For 10 films with (110) faces, the electron affinity, ionisation energy and band gap were computed with PBE in CP2K. The table shows them. Before these calculations, the structures were relaxed with LDA, a different method.

| crystal | crystal structure | film | electron affinity (eV) | ionisation energy (eV) | band gap (eV) |
|---|---|---|---|---|---|
| BaS(110) | rock salt | 8.9 Å | 1.51 | 3.8 | 2.247 |
| ScAlN2(110) | – | 8 Å, Sc at the surface | 2.20 | 3.5 | 1.307 |
| ZrO2(110) | I4_1/amd | 4.2 Å | 2.33 | 5.2 | 2.828 |
| ScAl2GaN4(110) | – | 8 Å, Ga at the surface | 3.59 | 4.8 | 1.229 |
| GaCuSe2(110) | I-42d | 7.8 Å | 3.79 | 5.0 | 1.207 |
| GaSb(110) | zinc blende | 17.1 Å | 3.86 | 4.4 | 0.498 |
| Ga2S3(110) | Imm2 | 13.7 Å | 4.09 | 6.4 | 2.308 |
| ZnGeAs2(110) | I-42d | 7.9 Å | 4.51 | 4.9 | 0.370 |
| MgCd3O4(110) | – | 14 Å, Mg at the surface | 4.61 | 5.1 | 0.466 |
| CdO(110) | – | 14 Å, Cd at the surface | 5.34 | 5.7 | 0.329 |

The electron affinity and the band gap mostly run opposite: where the electron affinity is larger, the band gap tends to be smaller. Ga2S3(110) and ScAl2GaN4(110) go against this. The electron affinity of Ga2S3(110) is larger (4.09 eV against 3.59 eV), but its band gap is larger (2.308 eV against 1.229 eV).